Calculated change in volume per atom, substitution energy and distance to the site's neighbours for lead-doped crystals

Calculated values of change in volume per atom, substitution energy and distance to the site's neighbours for 14 lead-doped crystals follow. Method: MACE-MPA-0+D3(BJ), program: MACE.

```
crystal      crystal structure                                                             defect  change in volume (%)  substitution energy (eV)  mean distance to neighbours (Å)
MgZnAl4O8                F-43m                                         Pb-doped, cell of 28 atoms                 5.863                      7.71                           2.2160
Na3ClO                   Pm-3m                                         Pb-doped, cell of 40 atoms                 3.099                      2.31                           2.3700
Al2SiO5                    P-1                                         Pb-doped, cell of 32 atoms                 6.383                      7.60                           2.1777
GaN                zinc blende                                         Pb-doped, cell of 54 atoms                 1.856                      3.72                           2.1648
Al2In3As5                  R3m                                         Pb-doped, cell of 40 atoms                 0.766                      1.09                           2.7174
AlAgS2                   I-42d                                         Pb-doped, cell of 32 atoms                 3.288                      2.83                           2.6642
Li5NbO5                   C2/m                                         Pb-doped, cell of 33 atoms                 3.026                      3.51                           2.4672
Ga6AsN5                   P31m                                         Pb-doped, cell of 36 atoms                 2.796                      2.56                           2.2906
AlInO3                     R32                                         Pb-doped, cell of 40 atoms                 1.141                      2.58                           2.2597
Sb2AsS2                   C2/m                                         Pb-doped, cell of 30 atoms                 1.710                      0.48                           2.9318
GaAlAs2                   P3m1                                         Pb-doped, cell of 48 atoms                 1.046                      1.42                           2.6674
GaInO3                     R32                                         Pb-doped, cell of 40 atoms                 2.871                      2.88                           2.2303
ScAl2InN4                  I-4  Pb-doped, −1% biaxial strain in the (001) plane, cell of 32 atoms                 0.903                      1.93                           2.2312
Al4GaSb2As3               Imm2                                         Pb-doped, cell of 30 atoms                 2.335                      1.35                           2.7752
```

Pb-doped Sb2AsS2 has the largest distance to the site's neighbours in the table, 2.9318 Å, and Pb-doped GaN the smallest, 2.1648 Å. Where the distance to the site's neighbours is larger, the substitution energy is usually lower. The trend breaks for Pb-doped AlAgS2 and Pb-doped ScAl2InN4. Although the distance to the site's neighbours of Pb-doped AlAgS2 is larger, at 2.6642 Å against 2.2312 Å, its substitution energy of 2.83 eV is higher than the 1.93 eV of Pb-doped ScAl2InN4. The distance to the site's neighbours barely differs between Pb-doped MgZnAl4O8 (2.2160 Å) and Pb-doped ScAl2InN4 (2.2312 Å). The substitution energy does: 7.71 eV against 1.93 eV. Mean distance to the site's neighbours: 2.6765 Å for the 5 entries that contain arsenic, 2.3090 Å for the rest.